**Band gaps calculated for crystals of space group P2_1/c**

For 9 crystals of space group P2_1/c, the band gaps were obtained from r2SCAN calculations in VASP 6.6.1 and are collected in the following table. The atomic positions and cell parameters had been optimized with PBE before these calculations were performed. No calculation is involved in the mean atomic mass, which is fixed by the formula of each compound.

| crystal | band gap (eV) | mean atomic mass (u) |
|---|---|---|
| HfTaO4 | 0.00 | 71 |
| CoAuSe4 | 0.00 | 95 |
| CrSe2O6 | 0.25 | 34 |
| SnPTe3 | 0.66 | 106 |
| Pb2O3 | 1.23 | 92 |
| MnSe2O6 | 1.87 | 34 |
| TiSnO4 | 2.24 | 38 |
| HfTiO4 | 2.47 | 48 |
| Rb2BaSrBr6 | 5.04 | 88 |

The band gap does not vary in any systematic way with the mean atomic mass for these crystals.